## Values of densities of states near the Fermi level in a set of crystals that contain aluminium

We calculated the densities of states near the Fermi level of 14 crystals that contain aluminium with WC, using FLEUR MaX-R8.1, and list them in the following table. Crystal structures were taken from earlier PBEsol relaxations. The mean atomic mass was obtained from the formula of each crystal, not calculated.

<table>
<tr><th>crystal</th><th>DOS within 0.2 eV of the Fermi level (states/eV per atom)</th><th>mean atomic mass (u)</th></tr>
<tr><td>Nb6AlSb (Pm-3)</td><td>1.346</td><td>88.27</td></tr>
<tr><td>TiAlCoAg (P4mm)</td><td>0.875</td><td>60.41</td></tr>
<tr><td>MnAlNi2 (Heusler)</td><td>0.675</td><td>49.83</td></tr>
<tr><td>Al4Co3 (Cm)</td><td>0.626</td><td>40.68</td></tr>
<tr><td>CaLiAlAg (F-43m)</td><td>0.563</td><td>45.47</td></tr>
<tr><td>TiAl4 (I4/mmm)</td><td>0.495</td><td>31.16</td></tr>
<tr><td>Sc3AlPb (Pm-3m)</td><td>0.452</td><td>73.81</td></tr>
<tr><td>Al4CoPtRu2 (P4/mmm)</td><td>0.417</td><td>70.51</td></tr>
<tr><td>Al3Ir (P-6m2)</td><td>0.400</td><td>68.29</td></tr>
<tr><td>AlGa4 (P4/nbm)</td><td>0.399</td><td>61.17</td></tr>
<tr><td>AlCuPt (half-Heusler)</td><td>0.396</td><td>95.20</td></tr>
<tr><td>AlAgAu4 (P-6m2)</td><td>0.285</td><td>153.79</td></tr>
<tr><td>Al2NiCu (P4/mmm)</td><td>0.224</td><td>44.05</td></tr>
<tr><td>Al2Cu3 (C2/m)</td><td>0.200</td><td>48.92</td></tr>
</table>

Values of density of states near the Fermi level range from 0.200 states/eV per atom for Al2Cu3 to 1.346 states/eV per atom for Nb6AlSb. Compared across the table, mean atomic mass and density of states near the Fermi level follow no evident pattern. The mean atomic mass of MnAlNi2 (49.83 u) is close to that of Al2Cu3 (48.92 u), yet their density of states near the Fermi level values differ clearly (0.675 states/eV per atom and 0.200 states/eV per atom). Grouping the crystals by whether they contain copper gives a mean density of states near the Fermi level of 0.273 states/eV per atom for the 3 that do and 0.594 states/eV per atom for the others.